Table of bulk modulus, density and shear modulus for crystals of three elements

The table below lists the bulk modulus, density and shear modulus of 10 crystals of three elements. All values were calculated with PET-OMat-S in UPET.

| crystal | structure | bulk modulus (GPa) | density (g/cm³) | shear modulus (GPa) |
|---|---|---|---|---|
| Co2Ni3Cu2 | Cm | 180 | 9.02 | 79.52 |
| Ta5NbN6 | Cm | 307 | 12.91 | 179.73 |
| Ni3IrSi4 | R3 | 197 | 8.31 | 49.05 |
| Ta4As3P | C2 | 181 | 11.83 | 99.89 |
| Al2Ni3Cu3 | Pmm2 | 159 | 7.41 | 57.72 |
| Ni2BC | Amm2 | 214 | 7.16 | 59.32 |
| WMoN2 | Pnnm | 350 | 12.64 | 222.72 |
| MnCo2Sb | Heusler | 151 | 9.03 | 68.25 |
| AlNiCu2 | F-43m | 150 | 7.39 | 33.89 |
| HfBrCl | P4/nmm | 79 | 7.20 | 59.12 |

Broadly, the shear modulus follows the density: a higher density mostly goes with a higher shear modulus. One exception is Ni3IrSi4. Its density is higher than that of Ni2BC (8.31 g/cm³ against 7.16 g/cm³), yet its shear modulus is lower (49.05 GPa against 59.32 GPa). Of the crystals listed, 5 contain nickel. Their mean density is 7.86 g/cm³, while that of the others is 10.72 g/cm³.